### Calculated minimum direct gap, effective hole mass and volume per atom for crystals that contain boron

Below are 11 crystals that contain boron. Their minimum direct gap, effective hole mass and volume per atom come from PBEsol calculations carried out in VASP.

```
crystal    structure  minimum direct gap (eV)  hole mass (mₑ)  volume per atom (Å³)
ScBN2          P-4m2                     0.51             1.3                   9.6
B6PN5             R3                     3.77             1.2                   6.8
Al3BN4          C2/m                     3.14             0.9                   9.4
Al2BN3        P6_3mc                     4.53             0.8                   9.0
AlB2N3        Cmc2_1                     4.76             0.7                   7.2
Al2B3N5           C2                     3.67             0.6                   7.5
GaInBN3           Cm                     1.25             0.4                  10.4
Ga2BP3          Imm2                     1.03             0.2                  16.9
Ga3BP4           R3m                     0.75             0.2                  17.9
B5Sb4As          R3m                     0.79             0.2                  17.1
BSb      zinc blende                     2.65             0.2                  17.9
```

Crystals with a larger effective hole mass mostly have a smaller volume per atom. ScBN2 and AlB2N3 go against this tendency: ScBN2 has the larger effective hole mass (1.3 mₑ against 0.7 mₑ), yet its volume per atom, 9.6 Å³, is larger than that of AlB2N3, 7.2 Å³. The 7 crystals that contain nitrogen have a mean volume per atom of 8.6 Å³, the others one of 17.4 Å³.